The table below lists the net spin moment per atom and density of states near the Fermi level of 7 crystals of space group I4/mmm, calculated with LDA in CP2K. The geometries used here were obtained from an earlier relaxation with PBE.

```
crystal     net moment per atom (μB)  DOS within 0.2 eV of the Fermi level (states/eV per atom)
Fe5Cu3                         1.666                                                      0.826
Fe2Ni                          1.948                                                      0.808
NaFe2As2                       0.578                                                      0.787
YFe2B2                         0.264                                                      0.741
CaMnPb2                        0.001                                                      0.711
CsMn2P2                        0.742                                                      0.653
Na2Ti2Sb2O                     0.000                                                      0.578
```

Fe2Ni tops the table for net spin moment per atom with 1.948 μB, while Na2Ti2Sb2O comes last with 0.000 μB. Sorting the table by net spin moment per atom shows the density of states near the Fermi level generally increasing as well, with some exceptions. Compare CsMn2P2 with YFe2B2: the former has the larger net spin moment per atom, at 0.742 μB against 0.264 μB, but its density of states near the Fermi level of 0.653 states/eV per atom is lower than the 0.741 states/eV per atom of YFe2B2. The 4 crystals that contain iron have a mean net spin moment per atom of 1.114 μB, compared with 0.248 μB for the rest.